Table of volume per atom, shear modulus, density and formation energy: crystals of three elements

For this table we calculated the volume per atom, shear modulus, density and formation energy of 9 crystals of three elements, using PET-OMat-S as implemented in UPET.

| crystal | structure | volume per atom (Å³) | shear modulus (GPa) | density (g/cm³) | formation energy (eV/atom) |
|---|---|---|---|---|---|
| Ta3Nb4N7 | I4/mmm | 10.97 | 105.7 | 10.9 | −0.9838 |
| Sc2TiRu3 | P-3m1 | 15.82 | 62.8 | 7.7 | −0.5873 |
| Hf3Nb3B4 | Amm2 | 13.68 | 112.6 | 10.4 | −0.5480 |
| Li3PdPt6 | Pm | 14.63 | 64.2 | 14.7 | −0.4013 |
| NbW2Si6 | C222 | 13.98 | 134.0 | 8.3 | −0.3609 |
| MnCdTe2 | Pmn2_1 | 34.11 | 11.9 | 5.1 | −0.2864 |
| Li2CuPb | F-43m | 16.79 | 24.3 | 7.0 | −0.2119 |
| Ni5RhMo2 | Amm2 | 12.29 | 89.0 | 9.9 | −0.0686 |
| TaSi4Ge5 | Cm | 22.93 | 26.9 | 4.8 | 0.2920 |

The highest shear modulus in this set belongs to NbW2Si6 (134.0 GPa). The lowest belongs to MnCdTe2 (11.9 GPa). As a rule of thumb for this set, the higher the shear modulus, the smaller the volume per atom, with some exceptions. An example that goes the other way: the shear modulus of NbW2Si6 (134.0 GPa) is higher than that of Ta3Nb4N7 (105.7 GPa), and still NbW2Si6 has a larger volume per atom, 13.98 Å³ compared with 10.97 Å³. Averaged over the 3 crystals that contain niobium, the shear modulus is 117.4 GPa. For the remaining crystals it is 46.5 GPa.